Results for crystals of space group Amm2: minimum optical phonon frequency, effective hole mass and maximum zone-centre phonon frequency without LO shift

For this part of the work we calculated the minimum optical phonon frequency, effective hole mass and maximum zone-centre phonon frequency without LO shift of 12 crystals of space group Amm2, using PBEsol as implemented in VASP, and the results are collected in the table below. The column for mean atomic mass is derived from the formulas alone and required no calculation.

| crystal | min. optical phonon at Γ (cm⁻¹) | hole mass (mₑ) | mean atomic mass (u) | max. phonon at Γ, no LO shift (cm⁻¹) |
|---|---|---|---|---|
| TiSnO3 | -54 | 0.4 | 42.91 | 621 |
| SrTi2PbO6 | 29 | 0.6 | 48.65 | 720 |
| MgZn2CdO4 | 41 | 0.5 | 41.43 | 575 |
| ScTaPb2O6 | 44 | 0.6 | 73.63 | 745 |
| GaIn3P4 | 51 | 0.1 | 67.26 | 339 |
| Ga3AlAs4 | 57 | 0.1 | 66.98 | 362 |
| AlGa2InP4 | 60 | 0.2 | 50.64 | 413 |
| Ga4AsP3 | 66 | 0.2 | 55.84 | 356 |
| AlGa3P4 | 74 | 0.2 | 45.01 | 438 |
| Si7Ge | 86 | 0.2 | 33.65 | 500 |
| Ba2ZrGeO6 | 93 | 1.5 | 53.45 | 715 |
| Li4TaAlO6 | 147 | 2.0 | 27.64 | 835 |

Of all the entries, Li4TaAlO6 shows the highest maximum zone-centre phonon frequency without LO shift, namely 835 cm⁻¹, and GaIn3P4 the lowest, namely 339 cm⁻¹. On the whole, crystals with a larger effective hole mass also tend to have a higher maximum zone-centre phonon frequency without LO shift, although the trend is not without exceptions.

The comparison between Ba2ZrGeO6 and ScTaPb2O6 runs the other way. Although the effective hole mass of Ba2ZrGeO6 is larger, at 1.5 mₑ against 0.6 mₑ, its maximum zone-centre phonon frequency without LO shift is lower, at 715 cm⁻¹ against 745 cm⁻¹. For the rest of the table the mean maximum zone-centre phonon frequency without LO shift is 401 cm⁻¹, whereas for the 6 crystals that contain oxygen it is 702 cm⁻¹.

For the phonon frequencies collected here, a negative number marks an imaginary frequency. When one appears, the structure in this form is not a stable one.